Crystals of four elements: density of states near the Fermi level, formation energy and band gap

We compute the density of states near the Fermi level, formation energy and band gap of 10 crystals of four elements with HSE06, using the unnamed plane-wave code, and collect the results in the table. We derive the mean atomic mass from the formula, not from the calculations.

| crystal | structure | DOS within 0.2 eV of the Fermi level (states/eV per atom) | formation energy (eV/atom) | band gap (eV) | mean atomic mass (u) |
|---|---|---|---|---|---|
| VW3CN3 | P3m1 | 0.37 | -0.34 | 0.00 | 82.06 |
| Ni2Pd2SiGe | P4mm | 0.12 | -0.67 | 0.00 | 71.82 |
| HfTi2WSi4 | Pm | 0.37 | -0.59 | 0.00 | 71.30 |
| ZrTiVN3 | Imm2 | 0.38 | -1.51 | 0.00 | 38.68 |
| Ga3InBBi5 | R3m | 0.08 | 0.23 | 0.00 | 137.97 |
| HfTaMoC3 | Imm2 | 0.32 | -0.55 | 0.00 | 81.90 |
| Al3NiCuIr | P4mm | 0.14 | -0.71 | 0.00 | 65.90 |
| InNi4Sn2Sb | I4/mmm | 0.49 | 0.07 | 0.00 | 88.60 |
| Al3NiCuPt | P4mm | 0.24 | -0.69 | 0.00 | 66.38 |
| Ti2Nb2CN3 | P4mm | 0.32 | -1.33 | 0.00 | 41.95 |

The formation energy reaches its maximum for Ga3InBBi5 (0.23 eV/atom) and its minimum for ZrTiVN3 (-1.51 eV/atom). A higher mean atomic mass tends to go with a higher formation energy in this set. An exception is Ni2Pd2SiGe, whose mean atomic mass of 71.82 u is higher than that of HfTi2WSi4 (71.30 u), while its formation energy, -0.67 eV/atom, is lower than that of HfTi2WSi4, -0.59 eV/atom. The mean formation energy reaches -1.14 eV/atom among the 3 crystals that contain titanium and -0.38 eV/atom among the rest.